The table lists the estimated Vickers hardness, band gap and mean nearest-neighbour distance of 16 crystals that contain indium, calculated with r2SCAN in the unnamed plane-wave code. The column of mean atomic mass depends only on the formula of each crystal, not on the calculations.

| crystal | mean atomic mass (u) | estimated Vickers hardness (GPa) | band gap (eV) | mean nearest-neighbour distance (Å) |
|---|---|---|---|---|
| In4SbAsP2 (Amm2) | 89.7 | 4.27 | 0.000 | 2.614 |
| GaIn5N6 (P31m) | 60.7 | 9.58 | 0.292 | 2.070 |
| In4As3P (Pm) | 89.4 | 4.49 | 0.332 | 2.603 |
| In2AsP (Pm) | 83.9 | 4.75 | 0.480 | 2.585 |
| AlIn3Sb3P (R3m) | 96.0 | 4.06 | 0.524 | 2.600 |
| In3AsP2 (Imm2) | 80.2 | 4.90 | 0.679 | 2.570 |
| In5AsP4 (I-4) | 77.3 | 5.01 | 0.835 | 2.566 |
| InAlSb2 (I-42d) | 96.3 | 4.12 | 1.010 | 2.716 |
| Ga2InN3 (Imm2) | 49.4 | 13.35 | 1.064 | 1.977 |
| GaIn3P4 (Pm) | 67.3 | 5.72 | 1.068 | 2.461 |
| Ga4In2As3P3 (P1) | 68.9 | 6.62 | 1.078 | 2.421 |
| AlInAs2 (I-42d) | 72.9 | 5.50 | 1.299 | 2.506 |
| Al2In2AsP3 (Cmm2) | 56.4 | 6.07 | 1.622 | 2.441 |
| AlGaIn2P4 (Cm) | 56.3 | 6.49 | 1.655 | 2.412 |
| AlGa3In2N6 (P31m) | 45.8 | 13.73 | 1.658 | 1.949 |
| Al5InP6 (P31m) | 36.3 | 7.11 | 2.193 | 2.382 |

The highest and lowest values of the estimated Vickers hardness are those of AlGa3In2N6 (13.73 GPa) and AlIn3Sb3P (4.06 GPa). In general, the estimated Vickers hardness is lower where the mean nearest-neighbour distance is larger. Contrary to this tendency, the estimated Vickers hardness of In4SbAsP2 (4.27 GPa) is higher than that of AlIn3Sb3P (4.06 GPa), even though the mean nearest-neighbour distance of In4SbAsP2 (2.614 Å) is larger than that of AlIn3Sb3P (2.600 Å).